**Films with (100) faces and their calculated surface energy, density of states near the Fermi level and work function**

The table lists the surface energy, density of states near the Fermi level and work function of 7 films with (100) faces, as calculated with PBEsol in GPAW 26.7.0.

| crystal | crystal structure | film | surface energy (J/m²) | DOS within 0.2 eV of the Fermi level (states/eV per atom) | work function (eV) |
|---|---|---|---|---|---|
| CoNiSi2(100) | P2_1 | 13.2 Å | 2.13 | 0.3 | 5.003 |
| TiMoC(100) | I-4m2 | 4.2 Å | 2.29 | 0.7 | 3.986 |
| TiVGe2(100) | Imm2 | 9.5 Å | 1.82 | 0.8 | 4.019 |
| Nb2WMo2(100) | C2/m | 6.5 Å | 3.10 | 1.0 | 3.604 |
| TiRuO4(100) | Cmmm | 12.9 Å | 1.06 | 0.7 | 5.839 |
| Al4Ag(100) | C2/m | 12.3 Å | 1.07 | 0.4 | 4.377 |
| Al2NiPt(100) | Pmn2_1 | 8.2 Å | 1.83 | 0.4 | 4.804 |

The highest surface energy in the table belongs to Nb2WMo2(100), at 3.10 J/m², and the lowest to TiRuO4(100), at 1.06 J/m². On the whole, a higher surface energy goes together with a smaller work function in this table. The tendency does not hold for every pair. For CoNiSi2(100), the surface energy is higher than for TiVGe2(100) (2.13 J/m² and 1.82 J/m²), but the work function is larger (5.003 eV and 4.019 eV). For TiRuO4(100) and Al4Ag(100), the surface energy is nearly equal (1.06 J/m² and 1.07 J/m²), while the work function differs markedly (5.839 eV and 4.377 eV).